# Table of electron affinity and ionisation energy for films that contain gallium

Below are the electron affinity and ionisation energy of 9 films that contain gallium. All values were calculated with PBE using VASP.

```
crystal,crystal structure,film,electron affinity (eV),ionisation energy (eV)
Sc2GaN3(010),Immm,9.0 Å,3.1,4.053
GaIn4Bi5(100),I-4m2,9.6 Å,4.0,4.115
AlGa4As5(100),I-4,18.2 Å,3.6,4.406
AlGaInBSb4(010),Cm,4.3 Å,3.9,5.045
Ga5As2P3(100),I-4m2,7.9 Å,4.0,5.136
Al4GaSb4As(010),Cm,4.3 Å,3.7,5.162
Al5Ga3B2N10(11-20),–,"8 Å, B at the surface",3.2,5.293
GaAl3N4(010),Cm,7.9 Å,3.3,5.669
GaAlN2(100),Pmn2_1,7.9 Å,3.6,5.713
```

None of the other crystals reaches the ionisation energy of GaAlN2(100), which is 5.713 eV, and none goes below that of Sc2GaN3(010), which is 4.053 eV. Across these crystals, the ionisation energy does not follow the electron affinity in any obvious direction. For the 6 crystals that contain aluminium, the ionisation energy comes to 5.215 eV on average, against 4.435 eV for the remaining ones.